# Computed minimum direct gap, effective electron mass and effective hole mass of selected crystals that contain selenium

The table below gives the minimum direct gap, effective electron mass and effective hole mass of 11 crystals that contain selenium, all calculated with WC in SIESTA 5.4.2. Before these calculations, the structures were relaxed with r2SCAN.

| crystal | minimum direct gap (eV) | electron mass (mₑ) | hole mass (mₑ) |
|---|---|---|---|
| Cd5Te3Se2 (Cm) | 0.46 | 0.05 | 0.1 |
| Zn6Te3Se2S (P3m1) | 0.56 | 0.10 | 0.3 |
| Zn4TeSe3 (P3m1) | 0.58 | 0.09 | 0.3 |
| Zn5Te4Se (R3m) | 0.82 | 0.09 | 0.2 |
| Al4Cu4Se7S (Imm2) | 0.90 | 0.14 | 0.4 |
| Ga2HgSe4 (I-4) | 1.05 | 0.11 | 0.3 |
| Zn5Te3Se2 (Cm) | 1.11 | 0.09 | 0.2 |
| Mg4PbSe2S3 (I4mm) | 1.13 | 0.37 | 0.9 |
| Sc4Cu4Se7S (Imm2) | 1.42 | 1.24 | 1.2 |
| Lu4Cu4Se7S (Imm2) | 1.43 | 0.25 | 1.2 |
| Mg4TeSe3 (P3m1) | 1.68 | 0.19 | 0.5 |

Crystals with a larger effective electron mass tend to have a larger effective hole mass as well, although the relation is not strict. Compared with Lu4Cu4Se7S, Mg4PbSe2S3 has the larger effective electron mass (0.37 mₑ against 0.25 mₑ) and yet the smaller effective hole mass (0.9 mₑ against 1.2 mₑ). Splitting the table gives a mean effective hole mass of 0.9 mₑ for the 3 crystals that contain copper and of 0.3 mₑ for all others.